Below are the formation energy and bulk modulus of 6 crystals that contain niobium. They come from PBE calculations in VASP 6.6.1. The column for mean atomic mass is derived from the formula rather than calculated.

| crystal | formation energy (eV/atom) | mean atomic mass (u) | bulk modulus (GPa) |
|---|---|---|---|
| Sr3LiNbO6 (R-3c) | -2.789 | 41.70 | 92.7 |
| NbRu3 (Cu3Au type) | -0.136 | 99.03 | 270.0 |
| NbN (zinc blende) | -0.756 | 53.46 | 227.6 |
| Ta3NbC4 (Pm-3m) | -0.641 | 85.47 | 320.0 |
| Li2NbVO6 (R-3) | -2.391 | 25.37 | 143.7 |
| Nb3W (Fm-3m) | -0.032 | 115.64 | 200.6 |

The highest formation energy in the table belongs to Nb3W (-0.032 eV/atom). The lowest formation energy belongs to Sr3LiNbO6 (-2.789 eV/atom). The mean atomic mass largely follows the formation energy. Crystals with a higher formation energy mostly show a higher mean atomic mass. Compare Li2NbVO6 with Sr3LiNbO6. The formation energy of Li2NbVO6 is higher, at -2.391 eV/atom against -2.789 eV/atom. But its mean atomic mass is lower, at 25.37 u against 41.70 u.